# Sheets that contain selenium, calculated band gap and effective electron mass

Calculated values (r2SCAN+rVV10, VASP) of the band gap and effective electron mass for 9 sheets that contain selenium follow.

```
crystal                 form  band gap (eV)  electron mass (mₑ)
Bi3SbTe5Se          2 layers            0.7                0.11
Sb4Te3Se3       single layer            0.4                0.13
AlGa2In3Te2Se4  single layer            1.8                0.22
SiSeS           single layer            1.0                0.25
Al3In3Te2Se4    single layer            1.9                0.29
WSeS            single layer            1.8                0.33
GeSn2Se3S3          2 layers            0.7                0.35
PtSnSe4             3 layers            0.7                0.42
Ag2WSe4         single layer            1.3                2.07
```

Knowing the band gap of a crystal in this table says little about its effective electron mass. Band gap ranges from 0.4 eV for Sb4Te3Se3 to 1.9 eV for Al3In3Te2Se4.